For 10 crystals that contain selenium, mean nearest-neighbour distance and formation energy were computed at the rev-vdW-DF2 level with CP2K, as listed below. Unlike the other columns, mean atomic mass follows directly from the formula.

```
crystal     structure  mean atomic mass (u)  mean nearest-neighbour distance (Å)  formation energy (eV/atom)
Ge5Te4Se       I4/mmm                 95.25                               2.9398                       -0.17
Ge5Se7S3           Cm                 67.48                               2.5250                       -0.19
PdPtSe4        P2_1/c                102.90                               2.4707                       -0.19
ZnSnSe2         P-6m2                 85.51                               2.5970                       -0.38
NbW3Se8            Pm                106.35                               2.5764                       -0.52
Sn2SeS         Pmn2_1                 87.11                               2.7482                       -0.53
ReMoSe2S2         R3m                 84.04                               2.4517                       -0.54
Rb2HfCdSe4      P-6m2                 97.22                               2.7769                       -0.81
MgSnSeS        P4/mmm                 63.51                               2.8426                       -0.82
Mo2SeS3          P3m1                 61.18                               2.4399                       -0.94
```

Ge5Te4Se has the largest mean nearest-neighbour distance in the table, 2.9398 Å, and Mo2SeS3 the smallest, 2.4399 Å. Knowing the mean nearest-neighbour distance of an entry says little about its mean atomic mass in this table. The mean nearest-neighbour distance barely differs between ReMoSe2S2 (2.4517 Å) and Mo2SeS3 (2.4399 Å). The mean atomic mass does: 84.04 u against 61.18 u.